Below are formation energy, elastic constant C12, Debye temperature and mean nearest-neighbour distance for 8 crystals of space group P-3m1. All numbers come from r2SCAN calculations run in the unnamed plane-wave code.

```
crystal   formation energy (eV/atom)  C12 (GPa)  elastic Debye temperature (K)  mean nearest-neighbour distance (Å)
TiNbN2                       −1.5763     192.18                            751                               2.1538
HfTi2CN2                     −1.6546     115.62                            711                               2.1696
YGa2N3                       −0.6337     141.58                            532                               2.2039
HfNb2CN2                     −1.2672     134.72                            606                               2.2076
ZrTiC2                       −0.9881     125.47                            789                               2.2581
AlCu2Pt                      −0.1694     131.07                            353                               2.5755
Ta2NbGe3                      0.0040      89.03                            339                               2.6136
Mg3As2                       −0.7654      50.09                            330                               2.6633
```

Sorting by mean nearest-neighbour distance puts the crystals roughly, but not strictly, in order of falling elastic constant C12. Compare HfNb2CN2 with HfTi2CN2. The mean nearest-neighbour distance of HfNb2CN2 is 2.2076 Å, that of HfTi2CN2 2.1696 Å, and yet the elastic constant C12 of HfNb2CN2 (134.72 GPa) is higher than that of HfTi2CN2 (115.62 GPa). The elastic constant C12 ranges from 50.09 GPa for Mg3As2 to 192.18 GPa for TiNbN2.